On the longitudinal speed of sound, Poisson's ratio and Debye temperature of crystals that contain tantalum

Collected below are the longitudinal speed of sound, Poisson's ratio and Debye temperature of 9 crystals that contain tantalum, obtained from PBEsol calculations carried out with CP2K. These results do not settle whether every crystal in the list can be made, and some of them have been described only on paper.

```
crystal	structure	longitudinal speed of sound (km/s)	Poisson's ratio	elastic Debye temperature (K)
TaN	P-62m	6.39	0.245	549
TaC	NiAs type	6.34	0.253	534
TaCoSi	half-Heusler	6.12	0.265	471
TaPbNO2	P4/mmm	5.82	0.266	459
BaTaPO2	P4/mmm	5.82	0.251	431
BaTaAsO2	P4/mmm	5.38	0.260	388
TaCoSn	half-Heusler	5.04	0.283	355
TaPt	P4/mmm	4.79	0.291	343
TaCd3	Cu3Au type	4.09	0.300	272
```

Broadly speaking, Poisson's ratio and longitudinal speed of sound move in opposite directions: the crystals whose Poisson's ratio is higher mostly show a lower longitudinal speed of sound. The tendency is not without exceptions. Thus TaCoSi has a higher Poisson's ratio than BaTaPO2 (0.265 against 0.251), yet its longitudinal speed of sound is higher: 6.12 km/s compared with 5.82 km/s. The highest Poisson's ratio in the table, 0.300, belongs to TaCd3, whereas TaN has the lowest, 0.245.